# Results for crystals of space group Pm: shear modulus and formation energy

Here we have 7 crystals of space group Pm. Their shear modulus and formation energy were computed with SevenNet-l3i5, using SevenNet. The formula alone gives the mean atomic mass, so that column does not depend on the calculations.

```
crystal       mean atomic mass (u)  shear modulus (GPa)  formation energy (eV/atom)
ZnAl6SnN8                     28.6                   95                      -1.052
ZrGeSn2O8                     44.1                   88                      -2.010
Zn3CdSO3                      48.6                   26                      -1.100
Zn7HgSeS7                     60.1                   25                      -0.698
LaLu2YO6                      67.4                   41                      -3.509
Ni5Pt3Si5Ge3                  77.3                   43                      -0.505
Zn2Pb2Se3S                   101.8                   13                      -0.573
```

Of all entries, ZnAl6SnN8 has the highest shear modulus, at 95 GPa, and Zn2Pb2Se3S the lowest, at 13 GPa. The mean atomic mass and the shear modulus tend to move in opposite directions: where the mean atomic mass is higher, the shear modulus is mostly lower.

The tendency does not hold for Ni5Pt3Si5Ge3 compared with Zn3CdSO3. Although the mean atomic mass of Ni5Pt3Si5Ge3 is higher, at 77.3 u against 48.6 u, its shear modulus of 43 GPa is higher than the 26 GPa of Zn3CdSO3. If we split the table, the 3 crystals that contain sulfur average 21 GPa in shear modulus, the remaining ones 67 GPa.